# Worked example: Fermi velocity and density of states near the Fermi level of crystals of two elements

For this exercise we take 8 crystals of two elements and tabulate their Fermi velocity and density of states near the Fermi level, values that were calculated with HSE06 using the unnamed code. The calculations were done on structures relaxed beforehand with a separate method, r2SCAN.

| crystal | mean Fermi velocity (×10⁵ m/s) | DOS within 0.2 eV of the Fermi level (states/eV per atom) |
|---|---|---|
| ZrAu (P4/nmm) | 5.414 | 0.430 |
| CoW (P4/mmm) | 8.650 | 0.356 |
| RhW (P4/mmm) | 9.459 | 0.355 |
| AuSn (P2_1/m) | 11.493 | 0.340 |
| CoSi2 (fluorite) | 9.802 | 0.260 |
| AgAu3 (I4/mmm) | 14.661 | 0.239 |
| InAu3 (Pmm2) | 13.493 | 0.237 |
| CuAg3 (I4/mmm) | 15.010 | 0.236 |

The density of states near the Fermi level and the Fermi velocity tend to move in opposite directions: where the density of states near the Fermi level is higher, the Fermi velocity is usually lower. A case that runs against it is AuSn, whose density of states near the Fermi level of 0.340 states/eV per atom exceeds the 0.260 states/eV per atom of CoSi2, while its Fermi velocity of 11.493 ×10⁵ m/s is higher than the value for CoSi2, 9.802 ×10⁵ m/s. The density of states near the Fermi level ranges from 0.236 states/eV per atom for CuAg3 up to 0.430 states/eV per atom for ZrAu.